## Table of Drude plasma energy and phonon-limited resistivity at 300 K: crystals of space group R-3m

The table below lists the Drude plasma energy and phonon-limited resistivity at 300 K of 12 crystals of space group R-3m, all calculated with r2SCAN in the unnamed code.

```
crystal   Drude plasma energy (eV)  resistivity from phonons at 300 K (μΩ cm)
RhIr                          9.87                                        5.7
Cu                            8.90                                        1.9
InCuSn                        7.33                                        8.4
Li                            6.77                                        9.2
Al2SbP                        6.41                                       20.3
ZrAlC2                        5.65                                       21.7
V3Mo2                         5.51                                       13.8
Sc2AsS                        4.96                                       18.5
Hf2C                          4.20                                       35.9
HfNiSi4                       3.50                                       33.6
Ta2Al3Co                      3.39                                       39.8
Sc2TeSe                       2.99                                       72.5
```

Of all entries, Sc2TeSe shows the highest phonon-limited resistivity at 300 K (72.5 μΩ cm). At the other end stands Cu, with 1.9 μΩ cm. There is a general tendency for the Drude plasma energy to decrease as the phonon-limited resistivity at 300 K increases, with some departures from it. One departure concerns Al2SbP and V3Mo2. The phonon-limited resistivity at 300 K is 20.3 μΩ cm for Al2SbP and 13.8 μΩ cm for V3Mo2, while the Drude plasma energy is 6.41 eV and 5.51 eV respectively, so the Drude plasma energy of Al2SbP is higher despite the higher phonon-limited resistivity at 300 K.